This table collects calculated minimum optical phonon frequency, formation energy and density for 10 crystals of space group I-4. The method throughout is r2SCAN, and the program is VASP 6.6.1.

```
crystal    min. optical phonon at Γ (cm⁻¹)  formation energy (eV/atom)  density (g/cm³)
GaInAg2S4                            30.92                      -0.609              4.8
TlCu2BSe4                            52.30                      -0.213              6.5
InPS4                                84.75                      -0.514              3.1
GaAsS4                               92.05                      -0.363              3.1
Mg2VGaP4                             94.70                      -0.433              2.8
AlAsS4                               99.72                      -0.539              2.6
AlPO4                               123.69                      -2.920              2.2
Si9Sn                               131.29                       0.045              2.9
Si9Ge                               158.89                       0.003              2.7
Si9C                                200.98                       0.054              2.5
```

Of the crystals listed, Si9C has the highest minimum optical phonon frequency, at 200.98 cm⁻¹, and GaInAg2S4 has the lowest minimum optical phonon frequency, at 30.92 cm⁻¹. The density and the minimum optical phonon frequency tend to run in opposite directions here. Where the density is higher, the minimum optical phonon frequency is mostly lower. One exception is Si9Sn. Its density is higher than that of AlAsS4 (2.9 g/cm³ against 2.6 g/cm³), yet its minimum optical phonon frequency is higher (131.29 cm⁻¹ against 99.72 cm⁻¹). Comparing Si9Ge with AlPO4 gives one more exception: Si9Ge has a higher density, 2.7 g/cm³ against 2.2 g/cm³, yet a higher minimum optical phonon frequency, 158.89 cm⁻¹ against 123.69 cm⁻¹. The 3 crystals that contain silicon have a mean minimum optical phonon frequency of 163.72 cm⁻¹. For the others the mean is 82.59 cm⁻¹.